### Defect formation energy and maximum shift of a host atom for a set of point defects in crystals that contain chromium

For this exercise we computed the defect formation energy and maximum shift of a host atom of 12 point defects in crystals that contain chromium with PET-OMat-S, using UPET, and collected the results in the following table.

```
crystal     crystal structure                                              defect  defect formation energy (eV)  max. shift of a host atom (Å)
MgMnCr4Se8              F-43m                   Mg interstitial, cell of 29 atoms                        -0.080                           1.90
TiCrN2                 P4/mmm                    N interstitial, cell of 33 atoms                         2.265                           0.63
Cr4Se3S3                   R3          Cr vacancy (site 3 of 4), cell of 29 atoms                         2.336                           0.26
ThCr4Al8               I4/mmm  Th-on-Al antisite (12-fold site), cell of 26 atoms                         2.375                           0.25
Cr2GeC               P6_3/mmc                    H interstitial, cell of 33 atoms                         1.175                           0.14
CrMo3N4                 P-3m1                        Cr vacancy, cell of 31 atoms                        -0.151                           0.08
Ti4Cr2CN                P-3m1                         C vacancy, cell of 31 atoms                         1.778                           0.07
Cr2WP3                  P-6m2                  W-on-Cr antisite, cell of 24 atoms                         0.488                           0.07
Cr2GaC               P6_3/mmc                        Cr vacancy, cell of 31 atoms                         1.780                           0.06
CrMo3C2N2               P-6m2                         C vacancy, cell of 31 atoms                         1.484                           0.06
CrMoC2                  P-3m1                        Mo vacancy, cell of 35 atoms                         4.355                           0.06
TaV4Cr                  F-43m                  Cr-on-V antisite, cell of 24 atoms                        -0.113                           0.03
```

Of all the crystals here, the Mg interstitial in MgMnCr4Se8 has the largest maximum shift of a host atom (1.90 Å), while the Cr-on-V antisite in TaV4Cr has the smallest (0.03 Å). A plot of the maximum shift of a host atom against the defect formation energy would show the points scattered without a clear trend. The defect energies are for neutral defects, with atoms exchanged with the pure elements.